Band gaps for a set of crystals of two elements

The table below lists the band gaps of 8 crystals of two elements, as calculated with WC in GPAW 26.7.0. The geometries were taken from an earlier relaxation carried out with PBE+D3(BJ). The column of mean atomic masses was derived from the formulas, not from the calculations.

\begin{tabular}{lrr}
\hline
crystal & band gap (eV) & mean atomic mass (u) \\
\hline
HfSe2 (CdI2 type) & 0.195 & 112 \\
HfTe2 (CdI2 type) & 0.000 & 145 \\
SnF4 (I4/mmm) & 3.141 & 39 \\
VSe2 (CdI2 type) & 0.000 & 70 \\
PbF4 (I4/mmm) & 1.965 & 57 \\
GeF4 (I4/mmm) & 3.734 & 30 \\
NbS2 (P6\_3/mmc) & 0.000 & 52 \\
ZrTe2 (CdI2 type) & 0.000 & 115 \\
\hline
\end{tabular}

If the crystals are compared pairwise, the one with the higher mean atomic mass mostly has the smaller band gap. Exceptions do occur. For HfSe2, a mean atomic mass of 112 u is found together with a band gap of 0.195 eV, and for NbS2, a mean atomic mass of 52 u together with a band gap of 0.000 eV. Thus HfSe2 has the higher mean atomic mass, but its band gap is larger. For GeF4 3.734 eV, SnF4 3.141 eV, PbF4 1.965 eV, the band gap is seen to fall with each step down the group of the element that is varied. For the 3 crystals that contain fluorine, the band gap averages 2.947 eV. The remaining crystals average 0.039 eV.